Crystals that contain cadmium: densities of states near the Fermi level

r2SCAN+rVV10 calculations in VASP gave the densities of states near the Fermi level listed here for 9 crystals that contain cadmium. All structures had been relaxed with rev-vdW-DF2 first. No calculation is needed for the mean atomic mass: the formula gives it.

```
crystal	mean atomic mass (u)	DOS within 0.2 eV of the Fermi level (states/eV per atom)
CdCu2PbS4 (P4mm)	71.87	0.417
CdCu2PbSe4 (P4mm)	95.32	0.410
CdCu3S4 (P4mm)	53.91	0.300
CdCu2PbO4 (P4mm)	63.84	0.274
CdPtGe2O4 (Cm)	64.59	0.225
CdSnO2 (P4/nmm)	65.78	0.171
Cd2Si2As3Br3 (Cm)	74.55	0.138
ZnCdPBr (R3m)	72.17	0.075
ZnCdO2 (P4/mmm)	52.45	0.064
```

- At the extremes of density of states near the Fermi level stand CdCu2PbS4 with 0.417 states/eV per atom and ZnCdO2 with 0.064 states/eV per atom.
- No clear link between density of states near the Fermi level and mean atomic mass appears in these values.
- Going down the group, the density of states near the Fermi level does not change monotonically: CdCu2PbO4 0.274 states/eV per atom, CdCu2PbS4 0.417 states/eV per atom, CdCu2PbSe4 0.410 states/eV per atom.